The values of mean nearest-neighbour distance, lattice parameter c and density of states near the Fermi level in the table come from optB88-vdW calculations in CP2K on 6 crystals of space group I4/mmm that contain germanium.

| crystal | mean nearest-neighbour distance (Å) | c (Å) | DOS within 0.2 eV of the Fermi level (states/eV per atom) |
|---|---|---|---|
| SrZn2Ge2 | 2.777 | 10.7573 | 0.25 |
| SrAg2Ge2 | 2.773 | 10.9061 | 0.32 |
| WGe2 | 2.711 | 8.3724 | 0.32 |
| SrCd2Ge2 | 2.882 | 12.2132 | 0.41 |
| CaGe2 | 2.572 | 8.2747 | 0.51 |
| LaPd2Ge2 | 2.724 | 10.1978 | 0.55 |

Where the mean nearest-neighbour distance is larger, the lattice parameter c is usually larger too. SrZn2Ge2 and SrAg2Ge2 run against this tendency: SrZn2Ge2 has the larger mean nearest-neighbour distance of the two (2.777 Å against 2.773 Å), yet its lattice parameter c, 10.7573 Å, is smaller than that of SrAg2Ge2, 10.9061 Å.

The lattice parameter c reaches its maximum for SrCd2Ge2 (12.2132 Å) and its minimum for CaGe2 (8.2747 Å). The mean lattice parameter c reaches 11.2922 Å among the 3 crystals that contain strontium and 8.9483 Å among the rest.